The table below lists the surface energy, mean nearest-neighbour distance and work function of 7 films with (001) faces that contain silicon, as calculated with PBEsol in Quantum ESPRESSO.

| crystal | crystal structure | film | surface energy (J/m²) | mean nearest-neighbour distance (Å) | work function (eV) |
|---|---|---|---|---|---|
| HfMoSi(001) | Pnma | 8.1 Å | 2.67 | 2.561 | 4.371 |
| ZrPtSi(001) | Pnma | 18.8 Å | 2.61 | 2.555 | 3.980 |
| W2MoSi6(001) | C222 | 6.6 Å | 2.34 | 2.520 | 4.388 |
| HfSi2(001) | Cmcm | 3.6 Å | 1.84 | 2.493 | 4.359 |
| LaNiSi2(001) | Cmcm | 6.1 Å | 1.55 | 2.508 | 3.840 |
| Si(001) | I4_1/amd | 9.8 Å | 1.17 | 2.421 | 4.325 |
| SrSi2(001) | P4_132 | 8.1 Å | 0.97 | 2.622 | 3.649 |

The extremes of the mean nearest-neighbour distance in this set are SrSi2(001), at 2.622 Å, and Si(001), at 2.421 Å, the former being the largest and the latter the smallest. In these data the surface energy shows no consistent dependence on the mean nearest-neighbour distance.